### Minimum direct gap and mean nearest-neighbour distance of crystals of space group Cc

Listed below are 16 crystals of space group Cc together with their minimum direct gap and mean nearest-neighbour distance. The values come from LDA calculations performed in VASP.

| crystal | minimum direct gap (eV) | mean nearest-neighbour distance (Å) |
|---|---|---|
| In2Te3 | 0.366 | 2.7546 |
| ZnCdSb3I | 0.971 | 2.6695 |
| Al2Te3 | 1.297 | 2.5848 |
| Ga2Te3 | 0.503 | 2.5820 |
| MgCd2Se3 | 1.111 | 2.5651 |
| ZnCd2Se3 | 0.629 | 2.4803 |
| Ga2Se3 | 0.911 | 2.3679 |
| BeCd2Se3 | 1.252 | 2.3410 |
| Ga2BP3 | 1.384 | 2.0875 |
| HfSnO4 | 3.818 | 1.9126 |
| Li2TeO3 | 3.052 | 1.9101 |
| Ga2O3 | 2.633 | 1.8347 |
| TiSnO4 | 3.921 | 1.8137 |
| Li2SeO3 | 3.948 | 1.7886 |
| HfSiN2O | 3.634 | 1.7167 |
| SiO2 | 5.527 | 1.6076 |

A larger mean nearest-neighbour distance usually goes with a smaller minimum direct gap in this table. The trend does not hold for Al2Te3 and Ga2Se3. Although the mean nearest-neighbour distance of Al2Te3 is larger (2.5848 Å compared with 2.3679 Å), its minimum direct gap of 1.297 eV is larger than the 0.911 eV of Ga2Se3.

In the sequence Al2Te3 1.297 eV, Ga2Te3 0.503 eV, In2Te3 0.366 eV, where a single element descends its group, each step reduces the minimum direct gap. A mean minimum direct gap of 3.790 eV is found for the 7 crystals that contain oxygen, against 0.936 eV for all other entries.